Computed gap between filled and empty levels and distance to the site's neighbours for a set of point defects in crystals that contain calcium

This table contains 10 point defects in crystals that contain calcium. For each, the gap between filled and empty levels and distance to the site's neighbours were calculated with PBEsol in the unnamed plane-wave code.

```
crystal,crystal structure,defect,gap between filled and empty levels (eV),mean distance to neighbours (Å)
CaHf2PbO6,Imm2,"Ag-doped, cell of 40 atoms",0.0,2.5437
CaTiO3,Pnma,25% Ta,0.0,1.9811
CaWO4,I4_1/a,10% Mg,4.0,2.3424
CaSeO4,I4_1/a,"N-doped, cell of 24 atoms",0.8,1.7388
CaZnO2,P-4m2,"Al-doped, cell of 32 atoms",0.0,1.8113
Ca3SiO,Imma,"S-doped, cell of 30 atoms",0.2,2.5713
CaC2,C2/m,"N-doped, cell of 24 atoms",0.0,1.1859
SrCaTi2O6,I-42m,"Bi-doped, cell of 40 atoms",0.0,2.5410
CaP,P-62m,"Te-doped, cell of 36 atoms",0.0,2.7179
Sr2Ca2BiSbO,I4mm,"P-doped, cell of 35 atoms",0.7,3.2244
```

Ordering the crystals by distance to the site's neighbours gives no recognisable order in the gap between filled and empty levels.